**Shear modulus and elastic constant C12 of crystals of space group Fd-3m**

The table below lists shear modulus and elastic constant C12 for 8 crystals of space group Fd-3m, calculated with SevenNet-0 in SevenNet.

```
crystal,shear modulus (GPa),C12 (GPa)
V2C,74.4,174.08
Hf2Sb2O7,69.5,106.37
CsSb2Se6,2.5,34.50
Ge3As4,3.8,65.70
Os2As2O7,83.8,181.77
Sc2Zr2O7,68.7,104.87
In2Os2O7,67.7,130.51
Os2Sb2O7,69.8,173.56
```

Elastic constant C12 ranges from 34.50 GPa for CsSb2Se6 to 181.77 GPa for Os2As2O7. There is a positive tendency between elastic constant C12 and shear modulus. Where the elastic constant C12 is higher, the shear modulus is mostly higher too. Compare In2Os2O7 with Hf2Sb2O7: elastic constant C12 130.51 GPa against 106.37 GPa, so In2Os2O7 has the higher elastic constant C12. Its shear modulus, 67.7 GPa, is still lower than the 69.5 GPa of Hf2Sb2O7. 3 of the crystals contain osmium. Their mean elastic constant C12 is 161.95 GPa, compared with 97.10 GPa for the rest.